The table that follows gathers 14 films with (010) faces together with their minimum direct gap, ionisation energy and electron affinity. The values are not measured but calculated, with HSE06@PBE as implemented in GPAW 26.7.0. The geometries come from an earlier relaxation with PBEsol.

```json
[
  {"crystal": "GaInS3(010)", "crystal structure": "Cc", "film": "6.7 Å", "minimum direct gap (eV)": 2.7, "ionisation energy (eV)": 7.1, "electron affinity (eV)": 4.464},
  {"crystal": "BaSnO2(010)", "crystal structure": "P2_1/c", "film": "16.4 Å", "minimum direct gap (eV)": 2.6, "ionisation energy (eV)": 4.0, "electron affinity (eV)": 1.399},
  {"crystal": "Ga5SbAs4(010)", "crystal structure": "Cm", "film": "6.1 Å", "minimum direct gap (eV)": 1.2, "ionisation energy (eV)": 5.2, "electron affinity (eV)": 4.544},
  {"crystal": "Zn2CdHgS4(010)", "crystal structure": "Cm", "film": "5.9 Å", "minimum direct gap (eV)": 3.0, "ionisation energy (eV)": 6.7, "electron affinity (eV)": 3.708},
  {"crystal": "AlGa5P6(010)", "crystal structure": "Cm", "film": "11.5 Å", "minimum direct gap (eV)": 2.4, "ionisation energy (eV)": 5.8, "electron affinity (eV)": 4.081},
  {"crystal": "LiC(010)", "crystal structure": "Immm", "film": "12.1 Å", "minimum direct gap (eV)": 4.1, "ionisation energy (eV)": 7.2, "electron affinity (eV)": 3.182},
  {"crystal": "GaInAsP(010)", "crystal structure": "Cm", "film": "10.2 Å", "minimum direct gap (eV)": 1.8, "ionisation energy (eV)": 5.4, "electron affinity (eV)": 3.946},
  {"crystal": "Mg3Zn2O5(010)", "crystal structure": "Immm", "film": "8.5 Å", "minimum direct gap (eV)": 4.2, "ionisation energy (eV)": 6.5, "electron affinity (eV)": 2.325},
  {"crystal": "CaCdS2O8(010)", "crystal structure": "Amm2", "film": "6.9 Å", "minimum direct gap (eV)": 5.9, "ionisation energy (eV)": 8.9, "electron affinity (eV)": 3.155},
  {"crystal": "MgZnO2(010)", "crystal structure": "Pmmn", "film": "4.2 Å", "minimum direct gap (eV)": 4.0, "ionisation energy (eV)": 6.6, "electron affinity (eV)": 2.732},
  {"crystal": "ZrHfO4(010)", "crystal structure": "P2_1/c", "film": "4.8 Å", "minimum direct gap (eV)": 6.1, "ionisation energy (eV)": 8.8, "electron affinity (eV)": 2.753},
  {"crystal": "AlGa2As3(010)", "crystal structure": "Cm", "film": "18.1 Å", "minimum direct gap (eV)": 1.7, "ionisation energy (eV)": 5.4, "electron affinity (eV)": 3.878},
  {"crystal": "AlGa3As2P2(010)", "crystal structure": "Cm", "film": "7.9 Å", "minimum direct gap (eV)": 2.3, "ionisation energy (eV)": 5.7, "electron affinity (eV)": 3.872},
  {"crystal": "Ge2BiSbTe5(010)", "crystal structure": "Cm", "film": "12.1 Å", "minimum direct gap (eV)": 1.0, "ionisation energy (eV)": 4.8, "electron affinity (eV)": 3.831}
]
```

Of the crystals in the table, CaCdS2O8(010) has the highest ionisation energy, 8.9 eV, and BaSnO2(010) the lowest, 4.0 eV. There is a tendency, though not a strict one, for the minimum direct gap to increase with the ionisation energy. A counterexample: AlGa2As3(010) (ionisation energy 5.4 eV, minimum direct gap 1.7 eV) and BaSnO2(010) (ionisation energy 4.0 eV, minimum direct gap 2.6 eV). The ionisation energy of AlGa2As3(010) is higher, yet its minimum direct gap is smaller. Averaged over the 3 crystals that contain sulfur, the ionisation energy is 7.6 eV. For the remaining crystals the mean is 5.9 eV.